# Distance to the site's neighbours, maximum atomic spin moment and maximum gap near the Fermi level of point defects in crystals that contain tellurium

The table lists the distance to the site's neighbours, maximum atomic spin moment and maximum gap near the Fermi level of 9 point defects in crystals that contain tellurium, calculated with r2SCAN in the unnamed code.

```
crystal      crystal structure                             defect  mean distance to neighbours (Å)  max. spin moment of an atom (μB)  max. gap near the Fermi level (eV)
Al3Ga2InTe6                  –  Cd-doped, sheet, cell of 36 atoms                             2.77                             0.122                                1.40
Cs2MnTe2                  C2/c         Fe-doped, cell of 30 atoms                             2.71                             4.350                                0.95
WTeSe                        –   P-doped, sheet, cell of 36 atoms                             2.40                             0.201                                0.83
ZnTe                  wurtzite         Nb-doped, cell of 36 atoms                             2.78                             1.988                                0.79
Cd3TeSe2                Cmc2_1         Sb-doped, cell of 36 atoms                             2.77                             0.193                                0.65
MgZnCd2TeS3                 Pm         Tl-doped, cell of 32 atoms                             2.82                             0.165                                0.63
CdTe                  wurtzite         Fe-doped, cell of 36 atoms                             2.67                             3.466                                0.56
Ga2Ag2Te3S                  C2         Sb-doped, cell of 32 atoms                             2.69                             0.256                                0.48
ZnAg2SiTe4                 I-4                             20% Sb                             2.88                             0.115                                0.46
```

At the extremes of maximum gap near the Fermi level stand Cd-doped Al3Ga2InTe6 with 1.40 eV and ZnAg2SiTe4 with 20% Sb with 0.46 eV. In this table, distance to the site's neighbours and maximum gap near the Fermi level show no clear relation.